Band gap and electron affinity of films with (010) faces that contain tellurium

This section looks at 12 films with (010) faces that contain tellurium. For each of them, the band gap and electron affinity were calculated with PBEsol, using VASP.

\begin{tabular}{lrrrr}
\hline
crystal & crystal structure & film & band gap (eV) & electron affinity (eV) \\
\hline
Mg2Zn2Te3S(010) & Cm & 10.6 Å & 2.0 & 3.48 \\
Mg3ZnCd2Te6(010) & Cm & 20.4 Å & 1.6 & 3.89 \\
Ge5Te3S2(010) & Cm & 6.0 Å & 0.5 & 4.26 \\
HgPb3Te3Se(010) & Amm2 & 18.2 Å & 0.5 & 4.16 \\
GeSnTe2(010) & Cm & 6.5 Å & 0.3 & 4.25 \\
HfPt2TeSe5(010) & Cm & 3.8 Å & 0.5 & 4.93 \\
Cd4Te2SeS(010) & Cm & 4.4 Å & 2.0 & 3.61 \\
In4Te3O3(010) & Cm & 4.2 Å & 1.5 & 4.19 \\
Ga10Hg5Te4Se6(010) & – & 9 Å, Te at the surface & 0.5 & 4.22 \\
CdHg2Te3(010) & Imm2 & 20.8 Å & 0.3 & 4.67 \\
Ge3SnTe4(010) & Cm & 6.3 Å & 0.3 & 4.33 \\
PdPtTe4(010) & P2\_1/c & 6.8 Å & 0.2 & 4.70 \\
\hline
\end{tabular}

Crystals with a larger electron affinity mostly have a smaller band gap, although this is a tendency and not a strict rule. HfPt2TeSe5(010) and GeSnTe2(010) go against this tendency. HfPt2TeSe5(010) has the larger electron affinity of the two (4.93 eV against 4.25 eV), but its band gap (0.5 eV) is larger than that of GeSnTe2(010) (0.3 eV). The band gap of In4Te3O3(010) is 1.5 eV and that of Ga10Hg5Te4Se6(010) is 0.5 eV, a clear difference, even though their electron affinity is nearly the same (4.19 eV and 4.22 eV). The mean electron affinity is 3.78 eV for the 3 crystals that contain sulfur and 4.37 eV for the others. The largest electron affinity is found for HfPt2TeSe5(010) and the smallest for Mg2Zn2Te3S(010), with values of 4.93 eV and 3.48 eV.